### Crystals of space group Imm2 and their Poisson's ratio, longitudinal speed of sound and mean nearest-neighbour distance

For this table we took 12 crystals of space group Imm2 and ran PET-MAD-S 1.6 calculations in UPET 0.3.1 to get their Poisson's ratio, longitudinal speed of sound and mean nearest-neighbour distance.

| crystal | Poisson's ratio | longitudinal speed of sound (km/s) | mean nearest-neighbour distance (Å) |
|---|---|---|---|
| Cu2SiSeS2 | 0.31 | 5.169 | 2.208 |
| TiTaS2 | 0.26 | 5.862 | 2.487 |
| PdPtBr8 | 0.38 | 2.540 | 2.465 |
| Mg3Se2S | 0.34 | 5.089 | 2.497 |
| GaIn2BiSb2 | 0.27 | 3.383 | 2.775 |
| SrLaBi | 0.25 | 3.217 | 3.371 |
| Ga5P4N | 0.24 | 6.162 | 2.203 |
| GaIn2Sb3 | 0.27 | 3.662 | 2.716 |
| HfTi2CN2 | 0.23 | 7.451 | 2.150 |
| Zn2BeS3 | 0.27 | 6.151 | 2.185 |
| TaNbVC3 | 0.23 | 6.830 | 2.159 |
| TiAg3 | 0.36 | 3.969 | 2.796 |

As a tendency rather than a strict rule, the crystals with the higher longitudinal speeds of sound had the lower Poisson's ratios. Take Cu2SiSeS2 and SrLaBi. Cu2SiSeS2 had a higher longitudinal speed of sound (5.169 km/s vs. 3.217 km/s) but a higher Poisson's ratio (0.31 vs. 0.25), which went against the trend.